### Crystals of space group Pm: mean nearest-neighbour distance and density

For 9 crystals of space group Pm, the mean nearest-neighbour distance and density were calculated with VASP at the PBE+D3(BJ) level and are given in the table.

\begin{tabular}{lrr}
\hline
crystal & mean nearest-neighbour distance (Å) & density (g/cm³) \\
\hline
W3SnTe5Se3 & 2.69 & 8.913 \\
W4As3Te2Cl3 & 2.56 & 8.505 \\
Pt2Se3S & 2.47 & 9.513 \\
NbMoSe2S2 & 2.46 & 5.951 \\
VReTe2S2 & 2.46 & 7.636 \\
GaGeSnSb3S8 & 2.46 & 4.417 \\
Hf2W2SeS7 & 2.45 & 7.319 \\
MoSeS & 2.44 & 6.214 \\
LuNbS6 & 2.31 & 4.865 \\
\hline
\end{tabular}

Crystals with a larger mean nearest-neighbour distance mostly also have a higher density. The trend is broken by GaGeSnSb3S8 and MoSeS. With 2.46 Å, GaGeSnSb3S8 has a larger mean nearest-neighbour distance than MoSeS with 2.44 Å, but the density of GaGeSnSb3S8 (4.417 g/cm³) is lower than that of MoSeS (6.214 g/cm³). The largest mean nearest-neighbour distance in the table is that of W3SnTe5Se3, 2.69 Å, and the smallest is that of LuNbS6, 2.31 Å.